The table below lists the distance to the site's neighbours and change in volume per atom of 6 mercury-doped crystals that contain sulfur, all calculated with SevenNet-0 in SevenNet.

```
crystal    crystal structure                      defect  mean distance to neighbours (Å)  change in volume (%)
Cd4TeSe2S               P3m1  Hg-doped, cell of 32 atoms                             2.69                 0.233
InAgS2                 I-42d  Hg-doped, cell of 32 atoms                             2.64                 1.145
Mg2ZnSe2S             Cmc2_1  Hg-doped, cell of 48 atoms                             2.65                 1.183
Ga2SeS2               I4_1md  Hg-doped, cell of 30 atoms                             2.63                 2.465
Zn2CdS3                   R3  Hg-doped, cell of 24 atoms                             2.57                 2.489
AlInS3                   R32  Hg-doped, cell of 30 atoms                             2.94                 2.978
```

No crystal in the table has a change in volume per atom above that of Hg-doped AlInS3, which comes to 2.978 %, and none falls below that of Hg-doped Cd4TeSe2S, at 0.233 %. There is no obvious pattern linking the change in volume per atom to the distance to the site's neighbours in this set. Those 3 crystals that contain selenium come out at 1.294 % for the mean change in volume per atom, and the remaining crystals at 2.204 %.